## Results for point defects in crystals that contain lanthanum: defect formation energy, density of states near the Fermi level and outward shift of the neighbours

The values in the table come from PBE calculations in VASP and give the defect formation energy, density of states near the Fermi level and outward shift of the neighbours of 10 point defects in crystals that contain lanthanum.

```
crystal,crystal structure,defect,defect formation energy (eV),DOS within 0.4 eV of the Fermi level (states/eV per atom),mean outward shift of neighbours (Å)
LaPd5,P6/mmm,"La vacancy, cell of 35 atoms",2.22,0.8,0.0
LaY3Al8,P-4m2,"Y vacancy (next to 12 Al and 4 Y), cell of 23 atoms",2.19,0.5,0.0
La2Mg17,P6_3/mmc,"Mg-on-La antisite (18-fold site), cell of 38 atoms",1.69,0.5,0.0
La2Au3Sb,Pmm2,"Au vacancy (next to 1 Au and 2 Sb), +1% biaxial strain in the (001) plane, cell of 23 atoms",1.14,0.6,-0.2
LaMgAlAu,F-43m,"La-on-Al antisite, cell of 32 atoms",1.08,0.5,0.1
Li2LaAl,Heusler,"La vacancy, cell of 31 atoms",1.08,0.6,-0.5
LaIn5Ir,P4/mmm,"Ir-on-In antisite (12-fold site), cell of 28 atoms",0.91,0.4,-0.1
LaC2,I4/mmm,"C vacancy, cell of 23 atoms",0.89,0.3,-0.3
LaAlGe,I4_1md,"Al-on-Ge antisite, cell of 30 atoms",0.59,0.3,0.0
Ba2LaTaCu2O8,P4/mmm,"La-on-Ba antisite, cell of 28 atoms",-1.63,0.1,-0.1
```

The defect formation energy ranges from −1.63 eV for the La-on-Ba antisite in Ba2LaTaCu2O8 to 2.22 eV for the La vacancy in LaPd5. Crystals with a higher defect formation energy tend to have a higher density of states near the Fermi level as well, though the relation is not strict. An exception is the Y vacancy in LaY3Al8: its defect formation energy of 2.19 eV is higher than that of the La vacancy in Li2LaAl (1.08 eV), while its density of states near the Fermi level of 0.5 states/eV per atom is lower than that of the La vacancy in Li2LaAl (0.6 states/eV per atom). The La vacancy in LaPd5 and the Y vacancy in LaY3Al8 have nearly the same defect formation energy, 2.22 eV and 2.19 eV, but their density of states near the Fermi level differs clearly: 0.8 states/eV per atom against 0.5 states/eV per atom.